We report the calculated Poisson's ratio and transverse speed of sound of 9 crystals of three elements. All values come from GFN1-xTB runs in tblite.

| crystal | structure | Poisson's ratio | transverse speed of sound (km/s) |
|---|---|---|---|
| B4PN3 | Pmm2 | 0.168 | 8.7 |
| Al5As2P3 | I-4m2 | 0.286 | 3.4 |
| Al2AsP | R3m | 0.293 | 3.3 |
| Ga2InP3 | Imm2 | 0.287 | 2.9 |
| TaNbW12 | Cmmm | 0.294 | 2.8 |
| Si2GeSn | Fmm2 | 0.361 | 2.4 |
| In6P5N | C222 | 0.331 | 2.3 |
| In8AsP7 | R3 | 0.324 | 2.2 |
| In4AsP3 | Amm2 | 0.344 | 2.1 |

A higher Poisson's ratio mostly goes with a lower transverse speed of sound. The trend does not hold for Si2GeSn and In8AsP7. Although the Poisson's ratio of Si2GeSn is higher (0.361 versus 0.324), its transverse speed of sound, 2.4 km/s, is higher than that of In8AsP7, 2.2 km/s. At the extremes of transverse speed of sound lie B4PN3, with 8.7 km/s, and In4AsP3, with 2.1 km/s.